Calculated band gap, volume per atom and density are given for 11 crystals that contain gallium, using r2SCAN as implemented in the unnamed plane-wave code.

```
crystal              band gap (eV)  volume per atom (Å³)  density (g/cm³)
Ga4Bi2AsP (Cm)                 0.0                26.512              6.3
GaCuHg2Se4 (I-4)               0.0                25.375              7.0
GaSn3 (Fm-3m)                  0.0                25.126              7.0
AlGa5AsP5 (Cm)                 0.9                20.922              4.0
Lu2GaP3 (P-6m2)                0.0                20.095              7.1
ScGa2 (cubic Laves)            0.0                17.220              5.9
GaB5As6 (Cm)                   0.8                15.048              5.3
Ti2GaN (R3m)                   0.0                12.909              5.8
Y3Al2GaIn2N8 (Cm)              1.7                12.167              6.2
ScAlGa4N6 (Cm)                 2.8                11.689              5.1
AlGaIn2O6 (Pm)                 2.5                11.183              6.3
```

The data show a tendency for band gap to be smaller where volume per atom is larger. For AlGa5AsP5 and Ti2GaN, the trend is reversed: 20.922 Å³ against 12.909 Å³ in volume per atom, but 0.9 eV against 0.0 eV in band gap, so the band gap of AlGa5AsP5 is larger. Volumes per atom range from 11.183 Å³ for AlGaIn2O6 to 26.512 Å³ for Ga4Bi2AsP.